# Computed maximum gap near the Fermi level, outward shift of the neighbours and maximum shift of a host atom for point defects in crystals that contain silicon

This table covers 7 point defects in crystals that contain silicon. The maximum gap near the Fermi level, outward shift of the neighbours and maximum shift of a host atom shown for each were computed with PBE, and the runs were done in GPAW.

| crystal | crystal structure | defect | max. gap near the Fermi level (eV) | mean outward shift of neighbours (Å) | max. shift of a host atom (Å) |
|---|---|---|---|---|---|
| Si3N4 | Fd-3m | Si vacancy (4-fold site), cell of 27 atoms | 2.08 | 0.3 | 0.32 |
| SiC | P6_3mc | Si vacancy (site 1 of 2), cell of 31 atoms | 0.76 | 0.2 | 0.26 |
| Si4Ge5Sn | Cm | Sn-on-Si antisite (site 4 of 4), cell of 30 atoms | 0.34 | 0.2 | 0.19 |
| Si3Ge3N8 | Pm | Ge vacancy (site 1 of 3), cell of 27 atoms | 2.19 | 0.0 | 0.20 |
| Si4Ge | Imma | Si-on-Ge antisite, cell of 30 atoms | 0.52 | 0.0 | 0.04 |
| SiGe | Pmma | Si-on-Ge antisite, cell of 32 atoms | 0.33 | 0.0 | 0.04 |
| SiGe4 | C2/m | Si-on-Ge antisite (site 4 of 4), cell of 30 atoms | 0.31 | 0.0 | 0.05 |

As a rule, the maximum gap near the Fermi level is larger where the maximum shift of a host atom is larger, with some exceptions. Compare the Si-on-Ge antisite in SiGe4 and the Si-on-Ge antisite in Si4Ge. The maximum shift of a host atom is larger for the Si-on-Ge antisite in SiGe4 (0.05 Å against 0.04 Å), but the maximum gap near the Fermi level of the Si-on-Ge antisite in SiGe4 is smaller (0.31 eV against 0.52 eV), contrary to the trend. In this table, the Ge vacancy in Si3Ge3N8 has the largest maximum gap near the Fermi level, at 2.19 eV, and the Si-on-Ge antisite in SiGe4 the smallest, at 0.31 eV.